## Table of lattice parameter c, refractive index, band gap and mean nearest-neighbour distance for crystals of space group P2_1/m that contain oxygen

Calculations with PBE in VASP 6.6.1 give the lattice parameter c, refractive index, band gap and mean nearest-neighbour distance of the 10 crystals of space group P2_1/m that contain oxygen shown in the table.

| crystal | c (Å) | long-wavelength refractive index | band gap (eV) | mean nearest-neighbour distance (Å) |
|---|---|---|---|---|
| LaYO3 | 6.690 | 2.15 | 4.00 | 2.295 |
| MgSnO2 | 7.608 | 2.19 | 1.96 | 2.054 |
| MgGeO2 | 7.463 | 2.14 | 2.31 | 1.943 |
| BaCNClO | 8.065 | 1.72 | 5.40 | 1.923 |
| SrSO3 | 6.459 | 1.75 | 4.50 | 1.767 |
| PbSO3 | 6.533 | 2.08 | 3.20 | 1.759 |
| Li4H3IO3 | 6.973 | 1.61 | 4.36 | 1.495 |
| Li4H3BrO3 | 6.552 | 1.55 | 4.56 | 1.475 |
| Li4H3ClO3 | 6.273 | 1.52 | 4.69 | 1.460 |
| NaHO | 5.977 | 1.53 | 2.85 | 1.426 |

As a rule, though not without exception, a crystal with a larger mean nearest-neighbour distance also has a higher refractive index. The trend does not hold for every pair. BaCNClO has the larger mean nearest-neighbour distance (1.923 Å against 1.759 Å), yet its refractive index is lower than that of PbSO3 (1.72 against 2.08). Split the table into the 4 crystals that contain hydrogen and the rest. The mean refractive index is 1.55 for the first group and 2.00 for the second.